### Volume per atom, effective electron mass, effective hole mass and minimum direct gap for crystals of space group P2_1/c

The table lists the volume per atom, effective electron mass, effective hole mass and minimum direct gap of 6 crystals of space group P2_1/c. All values were calculated with rev-vdW-DF2 in VASP.

```json
[
  {"crystal": "SiBr4", "volume per atom (Å³)": 32.713, "electron mass (mₑ)": 0.612, "hole mass (mₑ)": 2.7, "minimum direct gap (eV)": 3.859},
  {"crystal": "AuCl3", "volume per atom (Å³)": 25.922, "electron mass (mₑ)": 1.769, "hole mass (mₑ)": 1.8, "minimum direct gap (eV)": 1.119},
  {"crystal": "SiS2", "volume per atom (Å³)": 22.644, "electron mass (mₑ)": 0.560, "hole mass (mₑ)": 1.4, "minimum direct gap (eV)": 3.066},
  {"crystal": "AsS", "volume per atom (Å³)": 24.368, "electron mass (mₑ)": 0.750, "hole mass (mₑ)": 1.2, "minimum direct gap (eV)": 1.562},
  {"crystal": "Ge5O6", "volume per atom (Å³)": 14.249, "electron mass (mₑ)": 0.510, "hole mass (mₑ)": 1.0, "minimum direct gap (eV)": 2.226},
  {"crystal": "Sn5O6", "volume per atom (Å³)": 17.919, "electron mass (mₑ)": 0.676, "hole mass (mₑ)": 0.8, "minimum direct gap (eV)": 1.841}
]
```

Of all entries, SiBr4 shows the largest volume per atom, 32.713 Å³. At the other end is Ge5O6, with 14.249 Å³. A larger effective hole mass usually goes with a larger volume per atom in this table. SiS2 goes against this. Its effective hole mass is larger than that of AsS (1.4 mₑ against 1.2 mₑ). Yet its volume per atom is smaller (22.644 Å³ against 24.368 Å³).